Birefringence, refractive index and Debye temperature of crystals that contain indium

What follows is a table of 9 crystals that contain indium with their birefringence, refractive index and Debye temperature. None of the values is measured. All were calculated at the PBE level using VASP 6.6.1.

```json
[
  {"crystal": "MgIn4CdO8", "structure": "F-43m", "birefringence, extraordinary less ordinary index": 0.000, "long-wavelength refractive index": 2.1, "elastic Debye temperature (K)": 395.4},
  {"crystal": "MgZnIn4O8", "structure": "F-43m", "birefringence, extraordinary less ordinary index": 0.000, "long-wavelength refractive index": 2.1, "elastic Debye temperature (K)": 436.1},
  {"crystal": "ScIn3O6", "structure": "R3", "birefringence, extraordinary less ordinary index": -0.067, "long-wavelength refractive index": 2.2, "elastic Debye temperature (K)": 453.1},
  {"crystal": "Al5InP6", "structure": "P31m", "birefringence, extraordinary less ordinary index": 0.055, "long-wavelength refractive index": 2.9, "elastic Debye temperature (K)": 466.5},
  {"crystal": "AlIn2BO6", "structure": "R32", "birefringence, extraordinary less ordinary index": -0.078, "long-wavelength refractive index": 2.0, "elastic Debye temperature (K)": 466.9},
  {"crystal": "ScAl2InN4", "structure": "P-42m", "birefringence, extraordinary less ordinary index": 0.063, "long-wavelength refractive index": 2.5, "elastic Debye temperature (K)": 568.6},
  {"crystal": "ScAl2InO6", "structure": "R3", "birefringence, extraordinary less ordinary index": -0.069, "long-wavelength refractive index": 2.0, "elastic Debye temperature (K)": 665.6},
  {"crystal": "ScAl2InO6", "structure": "P-3m1", "birefringence, extraordinary less ordinary index": -0.067, "long-wavelength refractive index": 2.0, "elastic Debye temperature (K)": 669.3},
  {"crystal": "ScAl2InN4", "structure": "R-3m", "birefringence, extraordinary less ordinary index": 0.040, "long-wavelength refractive index": 2.8, "elastic Debye temperature (K)": 756.9}
]
```

If we set the refractive index against the Debye temperature, no clear pattern emerges for these crystals. The 5 crystals that contain scandium have a mean Debye temperature of 622.7 K, the others one of 441.2 K.